This exercise uses calculated data for 6 sheets that contain selenium. The table gives mean nearest-neighbour distance and energy above the bulk, obtained with PBEsol+D3 in GPAW.

| crystal | form | mean nearest-neighbour distance (Å) | energy above the bulk (J/m²) |
|---|---|---|---|
| Al2SeS | 2 layers | 2.375 | 0.27 |
| Ga2TeSe | 4 layers | 2.491 | 0.35 |
| SnSeS | single layer | 2.619 | 0.36 |
| GaTlTeSe | 2 layers | 2.632 | 0.46 |
| SnSe2 | 2 layers | 2.705 | 0.39 |
| BiSbTe2Se | single layer | 2.949 | 0.53 |

The largest mean nearest-neighbour distance in the table belongs to BiSbTe2Se, at 2.949 Å. The smallest belongs to Al2SeS, at 2.375 Å. Compare any two crystals in the table. In most cases, the one with the higher energy above the bulk also has the larger mean nearest-neighbour distance. GaTlTeSe and SnSe2 run against this tendency. Although GaTlTeSe has the higher energy above the bulk (0.46 J/m², compared with 0.39 J/m² for SnSe2), its mean nearest-neighbour distance of 2.632 Å is smaller than the 2.705 Å of SnSe2.